## Calculated formation energy, mean nearest-neighbour distance and density of crystals that contain arsenic

The table lists the formation energy, mean nearest-neighbour distance and density of 13 crystals that contain arsenic, which I calculated with PBEsol in VASP. Only the mean atomic mass is not a calculated quantity here, since it follows from the formula.

| crystal | formation energy (eV/atom) | mean nearest-neighbour distance (Å) | density (g/cm³) | mean atomic mass (u) |
|---|---|---|---|---|
| Sb3As (R-3m) | 0.0199 | 2.76 | 6.6 | 110.1 |
| AlBiAsP (P3m1) | -0.0590 | 2.51 | 5.2 | 85.5 |
| NbAg2AsO6 (R32) | -0.9959 | 1.86 | 5.8 | 48.0 |
| AlGaIn8As10 (Pm) | -0.2090 | 2.58 | 5.4 | 88.2 |
| Mg2CdAsP (P-4m2) | -0.3634 | 2.64 | 4.4 | 53.4 |
| K2NiAs2 (Cmcm) | -0.4025 | 2.71 | 3.7 | 57.3 |
| CsSrFe4As4 (C2/m) | -0.3998 | 2.49 | 6.4 | 74.4 |
| NiAs3 (Im-3) | -0.2192 | 2.36 | 6.6 | 70.9 |
| In3Sb2As (Cmc2_1) | -0.1006 | 2.70 | 5.7 | 110.5 |
| Fe2SbAsS2 (P2_1) | -0.5257 | 2.26 | 6.9 | 62.1 |
| In4B2Sb2AsP3 (Cm) | 0.0626 | 2.36 | 5.9 | 74.4 |
| SrCaAsCl (Pmmm) | -1.6210 | 2.89 | 3.6 | 59.5 |
| ZnPtAs2 (R3m) | 0.0182 | 2.40 | 7.9 | 102.6 |

In4B2Sb2AsP3 has the highest formation energy in the table (0.0626 eV/atom), and SrCaAsCl has the lowest formation energy (-1.6210 eV/atom). Broadly, the mean atomic mass rises with the formation energy across the table, though not in every case. This does not hold for In4B2Sb2AsP3 and In3Sb2As. With 0.0626 eV/atom against -0.1006 eV/atom, In4B2Sb2AsP3 has the higher formation energy, yet its mean atomic mass is lower: 74.4 u against 110.5 u. Mg2CdAsP likewise does not follow the tendency when compared with Fe2SbAsS2. Its formation energy is higher (-0.3634 eV/atom versus -0.5257 eV/atom), but its mean atomic mass is lower (53.4 u versus 62.1 u).